Crystals of space group C2 and their formation energy and effective electron mass

The table below lists the formation energy and effective electron mass of 11 crystals of space group C2, calculated with PBEsol in Quantum ESPRESSO 7.5.

```
crystal,formation energy (eV/atom),electron mass (mₑ)
Si2GeSn3N8,-0.29,0.21
Al3Ga4As7,-0.36,0.06
Cd6TeSe3S2,-0.54,0.06
InAlN2,-0.57,0.16
Sc2Al2GaInN6,-1.06,0.70
Ga4N3F3,-1.20,0.20
YAlN2,-1.40,0.67
Si3GeO8,-2.57,0.60
HfSi2O6,-3.02,0.54
ZrTi2O6,-3.07,1.24
Zr2HfO6,-3.20,0.64
```

Across the table, formation energy and effective electron mass tend to move in opposite directions: where the formation energy is higher, the effective electron mass is mostly smaller. One case against the tendency: Sc2Al2GaInN6, with a higher formation energy than HfSi2O6 (−1.06 eV/atom against −3.02 eV/atom), has an effective electron mass of 0.70 mₑ, which is larger than the 0.54 mₑ of HfSi2O6.